The table lists the volume per atom and bulk modulus of 18 crystals of space group Pmm2, all calculated with PBEsol in VASP 6.6.1.

| crystal | volume per atom (Å³) | bulk modulus (GPa) |
|---|---|---|
| VWN2 | 9.275 | 378.27 |
| HfTi2VN4 | 9.626 | 297.53 |
| Ta2WMoN4 | 10.329 | 375.98 |
| BaSn2PbO6 | 13.957 | 139.88 |
| BaHf2SnO6 | 14.137 | 154.00 |
| Ta2WMoP4 | 14.820 | 230.52 |
| ZrHfSeO3 | 15.570 | 67.62 |
| Au3Sb | 19.104 | 117.80 |
| Zn4TeSeS2 | 22.039 | 66.62 |
| Al8As7P | 22.600 | 74.06 |
| LuZrHf2 | 22.856 | 91.51 |
| GaIn3As3N | 23.143 | 71.30 |
| Ga4SbAs3 | 24.083 | 62.69 |
| Si2Ge3Sn3 | 26.258 | 59.53 |
| MgZnTeSe | 27.301 | 48.27 |
| Mg3CdTe2SeS | 28.852 | 44.30 |
| Cd4TeSe3 | 29.641 | 48.99 |
| CdHgTeSe | 31.460 | 46.17 |

Crystals with a larger volume per atom tend to have a lower bulk modulus, though not in every case. The trend fails for LuZrHf2 and ZrHfSeO3. LuZrHf2 leads in volume per atom, 22.856 Å³ to 15.570 Å³, and yet its bulk modulus of 91.51 GPa is higher than the 67.62 GPa of ZrHfSeO3. VWN2 has the highest bulk modulus in the table, 378.27 GPa, while Mg3CdTe2SeS has the lowest, 44.30 GPa. Split the table: the 3 crystals that contain tungsten average 328.26 GPa in bulk modulus, the remaining ones 92.68 GPa.

Calculations of this kind cannot show whether each of these crystals can be made, and some of them exist only on paper.